The density of states near the Fermi level and maximum shift of a host atom in the following table are calculated values. They were obtained with PBE in GPAW 26.7.0 for 7 point defects in crystals that contain tellurium.

```
crystal   crystal structure                               defect  DOS within 0.4 eV of the Fermi level (states/eV per atom)  max. shift of a host atom (Å)
PtTe                   R-3m         Pt vacancy, cell of 27 atoms                                                       0.50                           0.65
WTe2                      –   W vacancy, sheet, cell of 35 atoms                                                       0.32                           0.38
Ti5Te4                 I4/m    Ti interstitial, cell of 28 atoms                                                       0.90                           0.26
B2TeS2                    –  Te vacancy, sheet, cell of 34 atoms                                                       0.34                           0.18
MoTe2                     –  Mo vacancy, sheet, cell of 35 atoms                                                       0.38                           0.11
GaIn2Te3               Immm  Te-on-In antisite, cell of 30 atoms                                                       0.43                           0.10
PtTeSe                P-3m1  Se-on-Te antisite, cell of 24 atoms                                                       0.37                           0.09
```

The maximum shift of a host atom and the density of states near the Fermi level vary here without any evident relation to each other.